This table holds band gap and volume per atom of 9 crystals of space group Pnma, all worked out by calculation in the unnamed code with rVV10.

| crystal | band gap (eV) | volume per atom (Å³) |
|---|---|---|
| WSe2 | 0.00 | 22.0 |
| SnTe | 0.25 | 34.1 |
| Sc2Se3 | 0.27 | 21.8 |
| Bi2Se3 | 0.84 | 29.6 |
| HgO | 1.03 | 17.1 |
| BiSBr | 1.79 | 28.2 |
| SeC2S2N2 | 1.82 | 19.1 |
| MoO3 | 1.85 | 12.9 |
| H4CSN2 | 3.13 | 10.5 |

SnTe has the largest volume per atom in the table, at 34.1 Å³, and H4CSN2 the smallest, at 10.5 Å³. Broadly, as the volume per atom rises here, the band gap falls. Bi2Se3 and WSe2 are an exception. The volume per atom of Bi2Se3, 29.6 Å³, exceeds that of WSe2, 22.0 Å³, yet the band gap of Bi2Se3 is larger: 0.84 eV against 0.00 eV.